What we had here were 9 crystals that contain sulfur, and for each of them we calculated the elastic constant C13, density and elastic constant C33 with Stillinger-Weber, using LAMMPS 22 Jul 2025.

```
crystal               C13 (GPa)  density (g/cm³)  C33 (GPa)
Hg6TeSe4S (P3m1)          37.34              8.2         82
ZnHg2SeS2 (I-4m2)         54.13              7.0         87
Cd6Se5S (P3m1)            29.84              5.6        105
Cd4Hg4TeSe4S3 (R3m)       34.75              6.8         96
Zn6Te3SeS2 (P-4m2)        64.37              5.1        104
Zn5HgS6 (P3m1)            62.97              4.8        120
Zn3Cd3TeSe3S2 (P31m)      38.34              5.3        118
Cd5TeSeS3 (R3m)           31.10              5.3        106
ZnCd5SeS5 (P31m)          33.79              4.9        124
```

As a tendency rather than a strict rule, the crystals with the higher elastic constants C33 had the lower densities. Take Zn3Cd3TeSe3S2 and Zn6Te3SeS2. Zn3Cd3TeSe3S2 had a higher elastic constant C33 (118 GPa vs. 104 GPa) but a higher density (5.3 g/cm³ vs. 5.1 g/cm³), which went against the trend. For density, the range ran from 4.8 g/cm³ for Zn5HgS6 up to 8.2 g/cm³ for Hg6TeSe4S.